**Table of mean nearest-neighbour distance and density for a set of crystals that contain palladium**

For 11 crystals that contain palladium, the mean nearest-neighbour distance and density have been calculated with PET-OMAD-S, using UPET. The results are collected in the table below. The column for mean atomic mass requires no calculation, since it is determined by the formula.

```
crystal       structure  mean atomic mass (u)  mean nearest-neighbour distance (Å)  density (g/cm³)
In2Ag3Au2Pd3         Pm                   127                                2.751           12.399
AgPd3            I4/mmm                   107                                2.741           11.808
Pd3Mo2             Cmcm                   102                                2.715           11.580
Cu2AuPdSn2         Cmcm                   111                                2.648           10.905
Co2PdPtO4          C2/m                    60                                1.908            9.974
Al2Pd3           I4/mmm                    75                                2.549            8.783
Ti2PdPtSi2       Pmn2_1                    76                                2.468            8.659
Cu5PdSn6          P-3m1                    95                                2.595            8.503
Pd4SeS7              R3                    61                                2.215            5.895
Rb2Pd3Se4          Fddd                    90                                2.706            5.632
Co2PdRuSi8       P4/mmm                    46                                2.322            5.522
```

The table shows a tendency for mean atomic mass and mean nearest-neighbour distance to increase together, though not without exceptions. Cu2AuPdSn2 and Pd3Mo2 form an exception: the higher mean atomic mass belongs to Cu2AuPdSn2 (111 u, compared with 102 u), whereas its mean nearest-neighbour distance (2.648 Å) is smaller than that of Pd3Mo2 (2.715 Å). At the upper end of the range, In2Ag3Au2Pd3 reaches a mean nearest-neighbour distance of 2.751 Å. At the lower end stands Co2PdPtO4, with 1.908 Å. These calculations leave open whether all of the crystals can actually be made, and some of them have so far existed only on paper.